Calculations with PET-OMat-S in UPET 0.3.1 supplied the outward shift of the neighbours, defect formation energy and maximum shift of a host atom for the 12 sulfur vacancies listed here.

| crystal | crystal structure | defect | mean outward shift of neighbours (Å) | defect formation energy (eV) | max. shift of a host atom (Å) |
|---|---|---|---|---|---|
| ZrSnSe2S2 | – | S vacancy, sheet, cell of 35 atoms | 0.46 | 0.789 | 0.5 |
| In2Cu2SeS3 | C2 | S vacancy (site 1 of 2), cell of 31 atoms | 0.08 | 1.773 | 0.6 |
| ZrTiS4 | P2_1/m | S vacancy (next to 1 Ti and 2 Zr), cell of 23 atoms | 0.31 | 1.862 | 0.5 |
| V2SiS2N2 | P-6m2 | S vacancy, cell of 27 atoms | 0.10 | 2.056 | 0.4 |
| SnPb4S5 | Immm | S vacancy (site 3 of 3), cell of 29 atoms | -0.04 | 2.123 | 0.2 |
| Cd3Se2S | Cm | S vacancy (site 2 of 2), cell of 23 atoms | -0.18 | 2.632 | 0.8 |
| ReTeS | F-43m | S vacancy, cell of 23 atoms | -0.02 | 3.202 | 0.0 |
| WSeS | – | S vacancy, sheet, cell of 35 atoms | -0.01 | 3.279 | 0.1 |
| Zn5Se2S3 | R3m | S vacancy (site 3 of 3), cell of 29 atoms | -0.20 | 3.616 | 0.7 |
| Zn4SeS3 | P3m1 | S vacancy (site 2 of 3), cell of 31 atoms | -0.18 | 3.631 | 0.7 |
| Mg8SeS7 | P3m1 | S vacancy (site 6 of 7), cell of 47 atoms | -0.19 | 4.326 | 0.3 |
| MgS | P6_3mc | S vacancy (site 2 of 2), cell of 31 atoms | -0.16 | 4.334 | 0.2 |

The spread in maximum shift of a host atom is bounded by the S vacancy in ReTeS, at 0.0 Å, and the S vacancy in Cd3Se2S, at 0.8 Å. Knowing the maximum shift of a host atom of one of these crystals says little about its outward shift of the neighbours. The defects considered here are neutral, and their energies refer to atoms exchanged with the pure elements.